**Distance to the site's neighbours and change in volume per atom for a set of point defects in crystals that contain germanium**

Please find below the distance to the site's neighbours and change in volume per atom of 13 point defects in crystals that contain germanium, which I calculated with CHGNet 0.3.0 in the chgnet package.

| crystal | crystal structure | defect | mean distance to neighbours (Å) | change in volume (%) |
|---|---|---|---|---|
| LaRhGe3 | I4mm | 16.7% Sb | 2.5781 | 5.714 |
| SiGe5N8 | Pm | Bi-doped, cell of 28 atoms | 2.1631 | 5.036 |
| ZnGeN2 | R3m | Sb-doped, cell of 28 atoms | 2.0828 | 3.084 |
| MnCoGe2 | P6/mmm | Pd-doped, cell of 36 atoms | 2.6357 | 2.331 |
| Si3Ge2 | Cm | In-doped, cell of 30 atoms | 2.6042 | 2.006 |
| Si4Ge5Sn | Cm | Sb-doped, cell of 30 atoms | 2.6917 | 1.984 |
| SiGe2 | I-4m2 | 5% Sb | 2.6241 | 1.495 |
| SrPd2Ge2 | I4/mmm | Ba-doped, cell of 25 atoms | 3.4938 | 1.099 |
| SiGe5 | Cm | 25% Ga, +1.5% biaxial strain in the (11-20) plane | 2.5129 | 0.580 |
| Cu3Ge | P-6m2 | 8.33% Fe | 2.6504 | 0.553 |
| SiGeO4 | C2 | 6.25% N | 1.6949 | 0.125 |
| ZnGeP2 | I-42d | Si-doped, cell of 32 atoms | 2.3968 | −0.101 |
| SiGe2Sn | P3m1 | 25% In | 2.6807 | −0.154 |

As far as this table shows, the distance to the site's neighbours gives no clear indication of the change in volume per atom.